Here we have calculated the mean nearest-neighbour distance, Debye temperature and maximum zone-centre phonon frequency without LO shift for 18 crystals that contain fluorine, using SevenNet-0 as the method and SevenNet 0.13.0 as the program, and collected the results in a table.

| crystal | mean nearest-neighbour distance (Å) | elastic Debye temperature (K) | max. phonon at Γ, no LO shift (cm⁻¹) |
|---|---|---|---|
| CsNaPb2F6 (R3) | 2.50 | 156 | 349.74 |
| KTlSnF6 (P3m1) | 2.20 | 171 | 518.26 |
| LiAgF2 (P4/mmm) | 2.32 | 209 | 351.91 |
| RbHgCO3F (P-6m2) | 1.84 | 219 | 1388.14 |
| ScAgF4 (R-3m) | 2.18 | 237 | 447.07 |
| Ga4P3F3 (Cm) | 2.10 | 268 | 433.28 |
| RbCdF3 (cubic perovskite) | 2.44 | 277 | 357.49 |
| MgCdNF (P3m1) | 2.07 | 281 | 524.50 |
| MgIn2N2F2 (F-43m) | 2.09 | 298 | 586.95 |
| Sr2NF (R-3m) | 2.64 | 301 | 381.40 |
| SrCaNF (R3m) | 2.53 | 333 | 418.52 |
| FeCoF4 (Cmmm) | 2.05 | 341 | 453.95 |
| In4N3F3 (C2) | 2.18 | 343 | 588.97 |
| BePdF6 (R-3) | 1.78 | 391 | 546.89 |
| PrYO2F2 (R3m) | 2.37 | 420 | 439.66 |
| NaScF4 (R-3m) | 2.15 | 426 | 454.95 |
| CaF2 (fluorite) | 2.39 | 463 | 294.21 |
| CaZrO2F2 (R3m) | 2.19 | 506 | 658.50 |

The mean nearest-neighbour distance and the maximum zone-centre phonon frequency without LO shift generally move in opposite directions here: where the mean nearest-neighbour distance is larger, the maximum zone-centre phonon frequency without LO shift is usually lower. Not every pair follows the trend, however. CaZrO2F2 has a larger mean nearest-neighbour distance than FeCoF4, with 2.19 Å compared with 2.05 Å, but its maximum zone-centre phonon frequency without LO shift of 658.50 cm⁻¹ is higher than the 453.95 cm⁻¹ of FeCoF4. Reading down the column, we find that the maximum zone-centre phonon frequency without LO shift is highest for RbHgCO3F, at 1388.14 cm⁻¹, and lowest for CaF2, at 294.21 cm⁻¹.